We calculated the energy above the bulk and band gap of 11 sheets that contain germanium with r2SCAN+rVV10 in the unnamed plane-wave code, and the results are listed below.

| crystal | form | energy above the bulk (J/m²) | band gap (eV) |
|---|---|---|---|
| TiGeO3 | single layer | 0.254 | 2.0 |
| Ge2Sb4Te7Se | 2 layers | 0.339 | 0.0 |
| Ge2SnSe3S3 | 3 layers | 0.300 | 0.3 |
| ZnGeSn2O4 | single layer | 0.385 | 2.7 |
| MnGeTe3 | 2 layers | 0.352 | 0.0 |
| Ge2Te3 | 2 layers | 0.344 | 0.0 |
| GeSb2Te2S2 | single layer | 0.299 | 1.0 |
| GeSnBi4Te8 | 2 layers | 0.299 | 0.8 |
| ScGe2SbS5 | single layer | 0.359 | 0.9 |
| Y2GeI2 | single layer | 0.215 | 0.4 |
| GeBiSbTe4 | single layer | 0.344 | 0.6 |

Sorting by energy above the bulk leaves the band gap scattered without a clear pattern. If we split the table, the 6 crystals that contain tellurium come to a mean band gap of 0.4 eV, against 1.3 eV for all others.